We calculated the density of states near the Fermi level, net spin moment per atom and degree of spin polarisation near the Fermi level of 12 crystals of two elements. The method was LAK, and the program was VASP. The structures used here come from an earlier relaxation with PBE.

| crystal | structure | DOS within 0.2 eV of the Fermi level (states/eV per atom) | net moment per atom (μB) | degree of spin polarisation (%) |
|---|---|---|---|---|
| NiPd | CsCl type | 0.93 | 0.6 | 79 |
| Ni3Au | Cu3Au type | 1.17 | 0.6 | 78 |
| NiPt | P3m1 | 0.64 | 0.6 | 46 |
| Ni7Pt | Fm-3m | 0.93 | 0.8 | 70 |
| CoAg | P-3m1 | 0.56 | 1.0 | 54 |
| CoRu2 | CdI2 type | 0.93 | 1.1 | 11 |
| FeCl2 | rutile | 1.19 | 1.3 | 100 |
| Co5Pd | P-6m2 | 0.70 | 1.6 | 68 |
| Fe5Ni3 | Cmmm | 0.57 | 2.1 | 57 |
| Fe4C | Pm-3m | 0.68 | 2.2 | 63 |
| DyBi | NiAs type | 0.79 | 2.5 | 73 |
| GdCo5 | P6/mmm | 1.16 | 2.5 | 69 |

Of all crystals here, FeCl2 has the highest density of states near the Fermi level. Its value is 1.19 states/eV per atom. The lowest density of states near the Fermi level belongs to CoAg, with 0.56 states/eV per atom. The degree of spin polarisation near the Fermi level and the density of states near the Fermi level tend to rise together. A higher degree of spin polarisation near the Fermi level usually comes with a higher density of states near the Fermi level.

CoRu2 and Fe4C are a counterexample. With 63 % against 11 %, Fe4C has the higher degree of spin polarisation near the Fermi level. But its density of states near the Fermi level is lower: 0.68 states/eV per atom, against 0.93 states/eV per atom for CoRu2. Co5Pd and GdCo5 are close in degree of spin polarisation near the Fermi level, with 68 % and 69 %. In density of states near the Fermi level they are far apart, at 0.70 states/eV per atom and 1.16 states/eV per atom.